## Minimum optical phonon frequency and mean nearest-neighbour distance for crystals of space group R-3

Each row is one of 6 crystals of space group R-3. The columns hold minimum optical phonon frequency and mean nearest-neighbour distance. The values come from PET-MAD-S 1.6 calculations run in UPET.

| crystal | min. optical phonon at Γ (cm⁻¹) | mean nearest-neighbour distance (Å) |
|---|---|---|
| MgTiO3 | 227.84 | 1.901 |
| HfCu2WO6 | 87.43 | 1.959 |
| MgTiF6 | -28.62 | 1.882 |
| Li2MoGeS6 | -122.45 | 2.394 |
| Al7CCl12 | -466.59 | 2.313 |
| HfTeH2O6 | -1395.65 | 1.557 |

The mean nearest-neighbour distance does not follow the minimum optical phonon frequency in any clear way here. The mean nearest-neighbour distance ranges from 1.557 Å for HfTeH2O6 to 2.394 Å for Li2MoGeS6. A negative value in the phonon table stands for an imaginary frequency. An imaginary frequency means the structure is not stable in this form.